### Calculated values of density and volume per atom across crystals that contain sulfur

For 12 crystals that contain sulfur, we calculated the density and volume per atom with PBE, using VASP, and the results are collected in the table below. The mean atomic mass in the table is not a calculated result, but follows directly from the chemical formula.

| crystal | density (g/cm³) | mean atomic mass (u) | volume per atom (Å³) |
|---|---|---|---|
| RbTaS2 (P4/mmm) | 5.221 | 82.63 | 26.28 |
| YGe2S3 (P6mm) | 3.612 | 55.06 | 25.31 |
| Sn3S2 (P-3m1) | 5.558 | 84.05 | 25.11 |
| LaAgS2 (P4/nmm) | 5.437 | 77.72 | 23.74 |
| BeCd3S4 (P4mm) | 4.210 | 59.31 | 23.40 |
| CdZnS2 (Pmc2_1) | 4.355 | 60.48 | 23.06 |
| SiGe2S (P4/mmm) | 3.977 | 51.35 | 21.44 |
| Nb3Sn2S2 (R-3m) | 6.555 | 82.89 | 21.00 |
| Sn3S5 (P4/mmm) | 5.141 | 64.55 | 20.85 |
| ScGaS (P-6m2) | 4.065 | 48.91 | 19.98 |
| WS2 (P4/nmm) | 8.405 | 82.65 | 16.33 |
| RuS2 (P6/mmm) | 6.297 | 55.06 | 14.52 |

As a rule, though not without exceptions, a higher density goes along with a higher mean atomic mass in this set. An exception is RuS2: its density is higher than that of Sn3S5 (6.297 g/cm³ against 5.141 g/cm³), yet its mean atomic mass is lower (55.06 u against 64.55 u). That Sn3S5 is less dense than RuS2 despite its heavier atoms is explained by the room they occupy, 20.85 Å³ per atom against 14.52 Å³. Among these crystals, WS2 has the highest density at 8.405 g/cm³, while YGe2S3 has the lowest at 3.612 g/cm³. RbTaS2 and Sn3S5 have nearly the same density (5.221 g/cm³ and 5.141 g/cm³), but their mean atomic mass differs clearly, at 82.63 u and 64.55 u.